## Crystals of four elements compared by elastic constant C33, elastic constant C13 and volume per atom

The table lists the elastic constant C33, elastic constant C13 and volume per atom of 10 crystals of four elements, calculated with PBEsol in the unnamed code.

| crystal | C33 (GPa) | C13 (GPa) | volume per atom (Å³) |
|---|---|---|---|
| RbSn2AsBr2 (P-6m2) | 62 | 24.1 | 31.119 |
| Ga4SbAsP2 (I-42m) | 112 | 50.0 | 22.648 |
| K2MnCoF6 (P4/mmm) | 113 | 47.7 | 13.740 |
| GaCuC2O6 (R-3) | 120 | 65.6 | 9.346 |
| AlGaIn2S6 (P-6m2) | 152 | 48.3 | 20.656 |
| Sr2LaRuO6 (R-3) | 180 | 79.8 | 14.506 |
| AlGaPN (R3m) | 255 | 66.4 | 15.156 |
| AlB4As2P3 (R3m) | 319 | 63.6 | 13.940 |
| Ba2ZrNbO6 (P4/mmm) | 335 | 90.5 | 14.063 |
| HfMoCO (P3m1) | 559 | 142.6 | 11.173 |

HfMoCO has the highest elastic constant C13 in the table (142.6 GPa). The lowest elastic constant C13 is found for RbSn2AsBr2 (24.1 GPa). With some exceptions, the crystals with higher elastic constants C33 are also those with higher elastic constants C13. AlB4As2P3 and Sr2LaRuO6 run against this tendency. Although the elastic constant C33 of AlB4As2P3 is higher, 319 GPa as against 180 GPa, its elastic constant C13 (63.6 GPa) is lower than that of Sr2LaRuO6 (79.8 GPa).